# Crystals that contain bismuth: minimum direct gaps

Calculated minimum direct gaps of 15 crystals that contain bismuth (PBE, GPAW). The structures used here were relaxed with LDA in advance. The formula alone gives the mean atomic mass. It is not a calculated result.

```
crystal	minimum direct gap (eV)	mean atomic mass (u)
Bi5SbTe5Se4 (Cm)	0.2	141.4
YGaBiN3 (P3m1)	0.5	68.3
BaMg2Bi2 (P-3m1)	0.8	120.8
Bi2S3 (R-3)	1.0	102.8
AgBiO2 (P2_1/m)	1.9	87.2
CsBiO2 (P4mm)	1.9	93.5
AgBiO2 (C2/m)	1.9	87.2
Li2NbBiO6 (R-3)	2.0	41.2
AgBiO2 (R-3m)	2.1	87.2
Li2BiCl5 (I4/m)	2.2	50.0
NaTi2BiO6 (P4mm)	2.5	42.4
Ba6Na2BiSbO12 (R-3)	2.5	63.3
Ba6Na2TaBiO12 (R-3)	2.6	66.0
Ba2TaBiO6 (I4/m)	2.6	76.1
LaAl2BiO6 (R32)	3.0	49.8
```

LaAl2BiO6 has the largest minimum direct gap (3.0 eV), Bi5SbTe5Se4 the smallest minimum direct gap (0.2 eV). On the whole, the mean atomic mass is lower where the minimum direct gap is larger. Compared with Li2NbBiO6, Ba2TaBiO6 has the larger minimum direct gap (2.6 eV against 2.0 eV), yet its mean atomic mass of 76.1 u is higher than the 41.2 u of Li2NbBiO6. The mean minimum direct gap is 2.3 eV among the 10 crystals that contain oxygen and 0.9 eV among the others.